We computed band gap and effective electron mass with BLYP in Quantum ESPRESSO for 14 crystals of three elements, and the table gives the results. The structures used here had already been relaxed with PBEsol. The mean atomic mass simply comes from the formula and is not an output of the calculations.

```
crystal   structure  band gap (eV)  mean atomic mass (u)  electron mass (mₑ)
MgCdTe2       P-4m2            1.5                 97.98                 0.1
ZnCdTe2       P-4m2            0.9                108.25                 0.1
In2CdS4      spinel            1.2                 67.18                 0.1
Mg2SiO4      spinel            5.3                 20.10                 0.4
Al4SbAs3         Cm            1.1                 56.81                 0.1
NbAsO5       P4/nmm            3.4                 35.40                 0.5
ZnTeO4        F-43m            1.7                 42.83                 0.3
ZrSO          P-4m2            1.4                 46.43                 1.1
NbPO5        P4/nmm            3.4                 29.12                 1.8
LaScO3         R-3c            4.2                 46.37                 1.2
LaAlO3         R-3c            4.2                 42.78                 0.9
ScInN2         R-3m            2.0                 46.95                 0.7
Si3Ge3N8         R3            3.2                 29.59                 0.4
MgIn2S4      spinel            1.8                 54.60                 0.4
```

The band gap and the effective electron mass move in the same direction for most of these crystals, with a larger band gap generally meaning a larger effective electron mass. Look at Mg2SiO4 and ZrSO to see that the rule is not strict: Mg2SiO4 has a larger band gap (5.3 eV against 1.4 eV), but a smaller effective electron mass (0.4 mₑ against 1.1 mₑ). Averaged over the 7 crystals that contain oxygen, the effective electron mass is 0.9 mₑ, compared with 0.3 mₑ for the rest.

With BLYP, calculated band gaps usually come out below the measured ones.